**Table of Poisson's ratio, Young's modulus and density for crystals that contain calcium**

Below are 7 crystals that contain calcium with their Poisson's ratio, Young's modulus and density. The values come from calculations with r2SCAN+D3(BJ), run in the unnamed plane-wave code.

| crystal | structure | Poisson's ratio | Young's modulus (GPa) | density (g/cm³) |
|---|---|---|---|---|
| SrCa2F6 | I4/mmm | 0.30 | 105.5 | 3.67 |
| Ca6GaN5 | P6_3/mcm | 0.31 | 94.0 | 3.09 |
| CaMgH4O4 | C2/m | 0.24 | 78.5 | 2.39 |
| SrCaSbI | P4/mmm | 0.23 | 50.9 | 4.41 |
| CaHfBr6 | Pmma | 0.29 | 32.0 | 5.33 |
| ThCa2HfBr12 | Pmm2 | 0.28 | 31.7 | 5.30 |
| ThCaBr6 | Pmma | 0.30 | 30.1 | 5.34 |

The density ranges from 2.39 g/cm³ for CaMgH4O4 to 5.34 g/cm³ for ThCaBr6. Crystals with a higher density mostly have a lower Young's modulus.

The tendency does not hold for SrCa2F6 and CaMgH4O4. The density of SrCa2F6 is higher (3.67 g/cm³, against 2.39 g/cm³ for CaMgH4O4). Its Young's modulus is higher (105.5 GPa, against 78.5 GPa). Mean density of the 3 crystals that contain bromine: 5.32 g/cm³. Mean density of the others: 3.39 g/cm³.